# Minimum direct gap and ionisation energy in films with (001) faces

Here we compare 15 films with (001) faces. We calculate their minimum direct gap and ionisation energy with HSE06@PBE, using GPAW 26.7.0. The structures come from an earlier relaxation with PBEsol.

\begin{tabular}{lrrrr}
\hline
crystal & crystal structure & film & minimum direct gap (eV) & ionisation energy (eV) \\
\hline
Ir2SbAsS2(001) & P2\_1 & 5.9 Å & 0.987 & 5.356 \\
C(001) & Ia-3 & 8.9 Å, H-capped & 3.237 & 4.001 \\
Si(001) & diamond & 9.5 Å, H-capped & 1.958 & 5.465 \\
HfO2(001) & rutile & 9.6 Å & 5.600 & 7.269 \\
ZnP2(001) & P4\_12\_12 & 9.2 Å & 2.429 & 5.511 \\
ZrO2(001) & I4\_1/amd & 13.3 Å & 5.261 & 7.137 \\
PdPtSe4(001) & P2\_1/c & 8.9 Å & 0.956 & 5.332 \\
CdS2(001) & Pa-3 & 12.6 Å & 2.502 & 5.559 \\
Zr3Hf3S4O8(001) & – & 8 Å, S at the surface & 3.407 & 7.585 \\
LiInO2(001) & I4\_1/amd & 9.3 Å & 3.202 & 6.213 \\
NaClO3(001) & P2\_1/m & 18.7 Å & 6.806 & 7.845 \\
YN(001) & rock salt & 4.9 Å & 1.781 & 3.620 \\
Na2CdSnS4(001) & I-42m & 9.9 Å & 1.282 & 6.794 \\
BaZrS3(001) & Pnma & 13.9 Å & 2.093 & 6.359 \\
LiGaO2(001) & P4\_12\_12 & 6.4 Å & 4.381 & 7.736 \\
\hline
\end{tabular}

NaClO3(001) has the highest ionisation energy in the table, 7.845 eV, and YN(001) has the lowest ionisation energy, 3.620 eV. The ionisation energy and the minimum direct gap mostly go up together in this table. The tendency fails for Na2CdSnS4(001) against C(001): the ionisation energy of Na2CdSnS4(001) is higher (6.794 eV versus 4.001 eV), and still its minimum direct gap is smaller (1.282 eV versus 3.237 eV). If we take the 6 crystals that contain oxygen, their ionisation energy averages 7.297 eV. The rest average 5.333 eV.